Listed below are the defect formation energy, density of states near the Fermi level and maximum shift of a host atom of 15 point defects in crystals that contain zirconium. All values were calculated with PBE in VASP.

| crystal | crystal structure | defect | defect formation energy (eV) | DOS within 0.4 eV of the Fermi level (states/eV per atom) | max. shift of a host atom (Å) |
|---|---|---|---|---|---|
| ZrHf7C8 | P4/mmm | C vacancy (site 2 of 4), cell of 31 atoms | 1.408 | 0.2 | 0.07 |
| ZrTiCrN3 | P3m1 | Ti-on-Cr antisite, cell of 24 atoms | -2.390 | 0.4 | 0.05 |
| ZrTi3Si4 | Pm | Zr-on-Ti antisite (site 2 of 3), cell of 32 atoms | -0.095 | 0.4 | 0.07 |
| ZrHf3CN3 | R3m | Hf vacancy (site 2 of 3), cell of 31 atoms | 2.204 | 0.2 | 0.11 |
| ZrHf2C2N | P3m1 | C interstitial, +2.4% biaxial strain in the (0001) plane, cell of 25 atoms | 4.054 | 0.2 | 0.61 |
| ZrTiC2 | P4/mmm | Zr-on-Ti antisite, cell of 32 atoms | -0.266 | 0.2 | 0.06 |
| ZrTiN2 | P4/mmm | O interstitial, cell of 33 atoms | -0.079 | 0.4 | 0.55 |
| Zr2HfTiN4 | P4/mmm | Zr vacancy, cell of 31 atoms | 3.152 | 0.4 | 0.11 |
| Zr3CN | R3c | O interstitial, cell of 31 atoms | -5.180 | 0.5 | 0.11 |
| ZrSnTe | P4/nmm | Zr interstitial, cell of 25 atoms | 3.935 | 0.5 | 0.36 |
| Zr4HfCN4 | Cm | C interstitial, cell of 31 atoms | 4.353 | 0.3 | 1.36 |
| Zr3Ti2N5 | R-3m | N interstitial, cell of 41 atoms | 3.546 | 0.4 | 0.67 |
| ZrHfN2 | P4/mmm | N interstitial, cell of 33 atoms | 2.907 | 0.3 | 0.35 |
| Zr4MoC5 | R-3m | Mo-on-Zr antisite (site 1 of 2), cell of 30 atoms | 2.143 | 0.3 | 0.19 |
| ZrHf4NbN6 | P3m1 | Nb-on-Hf antisite (site 3 of 4), cell of 36 atoms | 1.444 | 0.3 | 0.06 |

As a tendency, a larger maximum shift of a host atom is found together with a higher defect formation energy. The Zr vacancy in Zr2HfTiN4 runs against this tendency: its defect formation energy is higher than that of the O interstitial in ZrTiN2 (3.152 eV vs. -0.079 eV), but its maximum shift of a host atom is smaller (0.11 Å vs. 0.55 Å). The mean defect formation energy is 2.789 eV for the 7 crystals that contain hafnium and 0.202 eV for the others.